## Density of states near the Fermi level and Fermi velocity for a set of crystals of two elements

This table holds calculated values for 13 crystals of two elements. It gives their density of states near the Fermi level and Fermi velocity. AM05 in Elk was used. The geometries used here were relaxed with another method, PBEsol. Note on the mean atomic mass: it is taken from the formula. It was not calculated.

| crystal | DOS within 0.2 eV of the Fermi level (states/eV per atom) | mean Fermi velocity (×10⁵ m/s) | mean atomic mass (u) |
|---|---|---|---|
| LiIn (Fd-3m) | 0.20 | 6.209 | 61 |
| NbN (NiAs type) | 0.20 | 4.748 | 53 |
| Ta2C (CdI2 type) | 0.23 | 4.409 | 125 |
| Cu3Sn (Cu3Au type) | 0.28 | 10.871 | 77 |
| Pt3Sn (Cu3Au type) | 0.30 | 3.162 | 176 |
| NiSi2 (fluorite) | 0.30 | 6.552 | 38 |
| MoP (WC type) | 0.39 | 6.288 | 63 |
| LiSi (Fd-3m) | 0.43 | 6.371 | 18 |
| SnSb (rock salt) | 0.43 | 13.756 | 120 |
| ZnTe (rock salt) | 0.49 | 6.648 | 96 |
| CuO (P4_2/mmc) | 0.56 | 2.955 | 40 |
| TiNi (P2_1/m) | 0.70 | 2.003 | 53 |
| NbRu (CsCl type) | 1.53 | 3.308 | 97 |

In this table, the Fermi velocity does not follow the density of states near the Fermi level in any clear way.